Below are the surface energy, work function and density of states near the Fermi level of 6 films with (11-20) faces. All values come from calculations with PBEsol in SIESTA 5.4.2.

```
crystal,crystal structure,film,surface energy (J/m²),work function (eV),DOS within 0.2 eV of the Fermi level (states/eV per atom)
CoAg(11-20),R-3m,6.7 Å,1.66,4.14,1.048
MoC(11-20),WC type,8.7 Å,3.90,4.02,0.451
Nb2CN(11-20),R-3m,4.7 Å,3.14,3.78,0.551
V2AlC(11-20),P6_3/mmc,5.8 Å,3.26,3.71,0.589
V2C(11-20),CdI2 type,5.7 Å,3.97,3.32,1.141
Ta2C(11-20),CdI2 type,7.7 Å,3.96,3.26,0.616
```

Among these crystals, CoAg(11-20) has the largest work function, at 4.14 eV, while Ta2C(11-20) has the smallest, at 3.26 eV. Crystals with a larger work function mostly have a lower surface energy. With a work function of 4.02 eV, MoC(11-20) exceeds Nb2CN(11-20) (3.78 eV) in this respect, yet the surface energy of MoC(11-20), 3.90 J/m², is higher than that of Nb2CN(11-20), 3.14 J/m².